# Crystals that contain yttrium: mean nearest-neighbour distance and minimum direct gap

This page collects 8 crystals that contain yttrium together with their mean nearest-neighbour distance and minimum direct gap, which we calculated with AM05 using SIESTA 5.4.2.

| crystal | structure | mean nearest-neighbour distance (Å) | minimum direct gap (eV) |
|---|---|---|---|
| YSc2InN4 | I4/mmm | 2.306 | 0.570 |
| YAlN2 | P4/mmm | 2.281 | 0.418 |
| Y3CF5 | P-62m | 2.269 | 1.240 |
| Y2Ga3N5 | R-3m | 2.228 | 1.608 |
| Y2AlGaN4 | I-4 | 2.018 | 2.710 |
| YTaO4 | P2/c | 1.975 | 4.397 |
| YScTa2O8 | P2 | 1.961 | 4.183 |
| Y2CdSiO6 | R-3 | 1.940 | 3.908 |

On the whole, the mean nearest-neighbour distance runs against the minimum direct gap: where the minimum direct gap is larger, the mean nearest-neighbour distance tends to be smaller. One exception to this is YTaO4, which has a larger minimum direct gap than Y2CdSiO6 (4.397 eV against 3.908 eV), yet its mean nearest-neighbour distance of 1.975 Å is larger than the 1.940 Å of Y2CdSiO6. Looking at the mean nearest-neighbour distance, the values span from 1.940 Å for Y2CdSiO6 to 2.306 Å for YSc2InN4.